## Debye temperature, density, elastic constant C11 and elastic constant C44 for a set of crystals that contain oxygen

We have now completed SevenNet-l3i5+D3(BJ) calculations in SevenNet for 17 crystals that contain oxygen, and the table below gives the resulting Debye temperature, density, elastic constant C11 and elastic constant C44 for each of them.

```
crystal,elastic Debye temperature (K),density (g/cm³),C11 (GPa),C44 (GPa)
Zn4SiGeO8 (I-4),417.9,4.87,151,60.43
LaY2ScO6 (R3),455.9,5.33,259,56.78
HfZn2SiO6 (R3),569.8,7.14,390,99.64
MgZn5O6 (R3),397.7,5.11,189,36.21
BaCaHf2O6 (P4/mmm),478.4,7.42,341,65.01
LiPbBO4 (I-4),332.9,5.80,120,36.51
YScAl2O6 (P-3m1),672.0,4.24,268,130.28
Li2SbOF5 (P3_1),426.5,4.16,92,37.23
ScIn3O6 (R3),448.7,6.34,269,62.92
Sc3InO6 (R3),562.0,4.76,289,74.81
ScAl3O6 (R3),854.5,3.97,402,114.91
Hf2SiGeO8 (I-4),526.0,8.05,392,77.82
Ba2SnPbO6 (Fm-3m),424.0,7.54,246,70.71
Zn2AlAgO4 (I-42m),323.7,5.54,162,32.61
SrO (rock salt),432.8,5.01,179,50.69
SiGeSn2O8 (I-4m2),567.3,5.73,336,76.07
As2O3 (Fd-3m),198.7,3.90,21,11.09
```

Of all the entries, ScAl3O6 shows the highest elastic constant C11, namely 402 GPa, and As2O3 the lowest, namely 21 GPa. There is a general tendency for the Debye temperature to be higher where the elastic constant C11 is higher, even if not every crystal follows it. This tendency does not hold everywhere. BaCaHf2O6 has a higher elastic constant C11 than YScAl2O6 (341 GPa against 268 GPa), yet its Debye temperature of 478.4 K is lower than the 672.0 K of YScAl2O6. On average, the elastic constant C11 is 374 GPa among the 3 crystals that contain hafnium, compared with 213 GPa among the rest of the table.